## Calculated mean nearest-neighbour distance and maximum zone-centre phonon frequency without LO shift of crystals that contain copper

The table below lists the mean nearest-neighbour distance and maximum zone-centre phonon frequency without LO shift of 13 crystals that contain copper, calculated with PET-MAD-S 1.6 in UPET 0.3.1. Mean atomic masses were obtained from the formulas, not from the calculations.

```
crystal,mean nearest-neighbour distance (Å),mean atomic mass (u),"max. phonon at Γ, no LO shift (cm⁻¹)"
Cd2CuAuPb2 (F222),2.8733,150.0,169.5
Cu2AgAu (I4/mmm),2.6959,108.0,194.3
CuIrGe2 (Pnnm),2.5218,100.3,267.2
NbCu6Mo (P-6m2),2.5758,71.3,258.2
AlInCu (Fmmm),2.6415,68.4,247.2
CsZrCuN2 (P-4m2),2.3266,63.1,531.5
LaCuSO (P4/nmm),2.3772,62.6,460.9
Cu3SbS4 (I-42m),2.3069,55.1,316.7
Al8Cu2PtRu (C222),2.5413,53.3,353.3
Cu3N (ReO3 type),1.8868,51.2,679.6
Cu2O (Pn-3m),1.8367,47.7,661.0
Al2InCuO4 (P-6m2),1.9327,37.0,773.5
Be2AlCuS4 (I-42m),2.1693,29.6,565.9
```

Of all entries, Al2InCuO4 has the highest maximum zone-centre phonon frequency without LO shift (773.5 cm⁻¹) and Cd2CuAuPb2 the lowest (169.5 cm⁻¹). Across the table, maximum zone-centre phonon frequency without LO shift and mean nearest-neighbour distance tend to move in opposite directions: where the maximum zone-centre phonon frequency without LO shift is higher, the mean nearest-neighbour distance is mostly smaller. One case against the tendency: LaCuSO, with a higher maximum zone-centre phonon frequency without LO shift than Cu3SbS4 (460.9 cm⁻¹ against 316.7 cm⁻¹), has a mean nearest-neighbour distance of 2.3772 Å, which is larger than the 2.3069 Å of Cu3SbS4. A further exception is found for Al2InCuO4 and Cu2O: Al2InCuO4 has the higher maximum zone-centre phonon frequency without LO shift (773.5 cm⁻¹ against 661.0 cm⁻¹), yet its mean nearest-neighbour distance is larger, at 1.9327 Å compared with 1.8367 Å for Cu2O. Split by whether they contain oxygen, the crystals give mean values of maximum zone-centre phonon frequency without LO shift of 631.8 cm⁻¹ for the 3 that do and 358.3 cm⁻¹ for those that do not.